Using SCC-DFTB in DFTB+ 25.1, we obtained the volume per atom, band gap and bulk modulus of 9 elemental crystals. The table shows them.

```json
[
  {"crystal": "Si (Ia-3)", "volume per atom (Å³)": 18.517, "band gap (eV)": 0.00, "bulk modulus (GPa)": 100.59},
  {"crystal": "Si (R-3)", "volume per atom (Å³)": 18.165, "band gap (eV)": 0.66, "bulk modulus (GPa)": 100.13},
  {"crystal": "Si (C2/m)", "volume per atom (Å³)": 21.216, "band gap (eV)": 1.14, "bulk modulus (GPa)": 89.94},
  {"crystal": "Si (P6_3/mmc)", "volume per atom (Å³)": 20.368, "band gap (eV)": 1.26, "bulk modulus (GPa)": 97.92},
  {"crystal": "Si (diamond)", "volume per atom (Å³)": 20.340, "band gap (eV)": 1.27, "bulk modulus (GPa)": 97.74},
  {"crystal": "Si (Cmcm)", "volume per atom (Å³)": 21.989, "band gap (eV)": 1.54, "bulk modulus (GPa)": 85.11},
  {"crystal": "C (Ia-3)", "volume per atom (Å³)": 5.601, "band gap (eV)": 4.23, "bulk modulus (GPa)": 542.55},
  {"crystal": "C (R-3)", "volume per atom (Å³)": 5.634, "band gap (eV)": 5.79, "bulk modulus (GPa)": 510.82},
  {"crystal": "C (P4_32_12)", "volume per atom (Å³)": 5.628, "band gap (eV)": 6.98, "bulk modulus (GPa)": 464.53}
]
```

Bulk modulus and volume per atom mostly run in opposite directions. A higher bulk modulus usually comes with a smaller volume per atom. An exception is Si (Ia-3). Its bulk modulus of 100.59 GPa is higher than the 100.13 GPa of Si (R-3). Its volume per atom of 18.517 Å³ is larger than the 18.165 Å³ of Si (R-3). The bulk modulus ranges from 85.11 GPa for Si (Cmcm) to 542.55 GPa for C (Ia-3). On average, the bulk modulus is 505.97 GPa for the 3 crystals that contain carbon. For the rest, it is 95.24 GPa.